Crystals that contain nitrogen compared by elastic constant C11, minimum optical phonon frequency, maximum zone-centre phonon frequency without LO shift and transverse speed of sound

Each row of the table belongs to one of 10 crystals that contain nitrogen and gives elastic constant C11, minimum optical phonon frequency, maximum zone-centre phonon frequency without LO shift and transverse speed of sound, calculated with PET-OMAD-S in UPET.

<table>
<tr><th>crystal</th><th>structure</th><th>C11 (GPa)</th><th>min. optical phonon at Γ (cm⁻¹)</th><th>max. phonon at Γ, no LO shift (cm⁻¹)</th><th>transverse speed of sound (km/s)</th></tr>
<tr><td>YSc6N7</td><td>R-3m</td><td>403</td><td>92.3</td><td>650.00</td><td>5.798</td></tr>
<tr><td>TiVCN</td><td>P4/mmm</td><td>471</td><td>228.8</td><td>644.19</td><td>5.380</td></tr>
<tr><td>TiMo3N4</td><td>P-6m2</td><td>553</td><td>120.2</td><td>654.71</td><td>4.934</td></tr>
<tr><td>Hf3TiN4</td><td>P4/mmm</td><td>457</td><td>100.5</td><td>643.61</td><td>3.582</td></tr>
<tr><td>Y2ScGaN4</td><td>R-3m</td><td>312</td><td>75.3</td><td>613.10</td><td>3.482</td></tr>
<tr><td>YIn4N5</td><td>I4/m</td><td>282</td><td>131.5</td><td>527.75</td><td>3.452</td></tr>
<tr><td>ScInN2</td><td>R3m</td><td>216</td><td>102.2</td><td>584.43</td><td>2.929</td></tr>
<tr><td>InBSbN</td><td>P3m1</td><td>172</td><td>67.7</td><td>844.35</td><td>2.559</td></tr>
<tr><td>Sn3N4</td><td>I-43d</td><td>119</td><td>78.2</td><td>698.81</td><td>2.513</td></tr>
<tr><td>Hf3Ge3N8</td><td>P-6</td><td>184</td><td>60.9</td><td>863.22</td><td>2.298</td></tr>
</table>

As a rule, a higher transverse speed of sound goes with a higher elastic constant C11 in this table. Compare YSc6N7 with TiMo3N4: YSc6N7 has the higher transverse speed of sound, 5.798 km/s against 4.934 km/s, and still its elastic constant C11 (403 GPa) is lower than that of TiMo3N4 (553 GPa). At the top of the range, YSc6N7 reaches a transverse speed of sound of 5.798 km/s. At the bottom stands Hf3Ge3N8 with 2.298 km/s.